Computed formation energy and volume per atom of crystals of space group Pmm2 that contain indium

Using GPAW with PBE, we calculated the formation energy and volume per atom of 9 crystals of space group Pmm2 that contain indium. Here are the numbers. The mean atomic mass in the table comes straight from the formula, not from the calculations.

```
crystal,formation energy (eV/atom),volume per atom (Å³),mean atomic mass (u)
AlGaIn2As4,-0.315,26.4,78.3
Lu2Ga3In3,-0.373,21.6,112.9
AlIn3Sb4,-0.140,34.5,107.3
Al2In2BiSbAs2,-0.168,30.2,95.5
Al2In2As3P,-0.368,25.5,67.4
InTlAsP,-0.051,28.9,106.3
Al2In2Sb3P,-0.187,30.2,85.0
Lu2Zn3In3,-0.276,21.1,111.3
Al2In2Bi3P,-0.040,32.6,117.7
```

Looking at the volume per atom, AlIn3Sb4 comes out on top with 34.5 Å³, and Lu2Zn3In3 comes last with 21.1 Å³. Broadly speaking, the crystals whose volume per atom is larger are also the ones whose formation energy is higher. One exception is Al2In2As3P compared with Lu2Zn3In3: Al2In2As3P has the larger volume per atom of the two (25.5 Å³ against 21.1 Å³), yet its formation energy is lower (-0.368 eV/atom against -0.276 eV/atom). Among the 6 crystals that contain aluminium, the mean volume per atom comes to 29.9 Å³. The other crystals reach a mean of 23.9 Å³.